For 7 crystals of two elements I ran PBE+D3 calculations in CP2K 2026.2. The table shows the resulting minimum direct gaps. The structures were relaxed beforehand with r2SCAN, not with the method used for these values. The mean atomic mass column comes straight from the chemical formula, not from the calculations.

```
crystal  structure  mean atomic mass (u)  minimum direct gap (eV)
SiO2        P6_422                    20                    6.648
SiC           P3m1                    20                    2.988
Li3Sb     P6_3/mmc                    36                    1.842
Ge3N4         P31c                    39                    2.408
GaP       wurtzite                    50                    1.361
K3Sb      P6_3/mmc                    60                    0.474
AlSb      wurtzite                    74                    1.000
```

I get the largest minimum direct gap for SiO2, 6.648 eV, and the smallest minimum direct gap for K3Sb, 0.474 eV. I see a tendency for a larger minimum direct gap to come with a lower mean atomic mass, with a few entries that don't follow it.

One case that doesn't fit is Ge3N4 compared with Li3Sb. The minimum direct gap of Ge3N4 is 2.408 eV and that of Li3Sb is 1.842 eV, but the mean atomic mass of Ge3N4 (39 u) is higher than the 36 u of Li3Sb. Averaged over the 3 crystals that contain antimony, the minimum direct gap is 1.105 eV. For the rest it is 3.351 eV.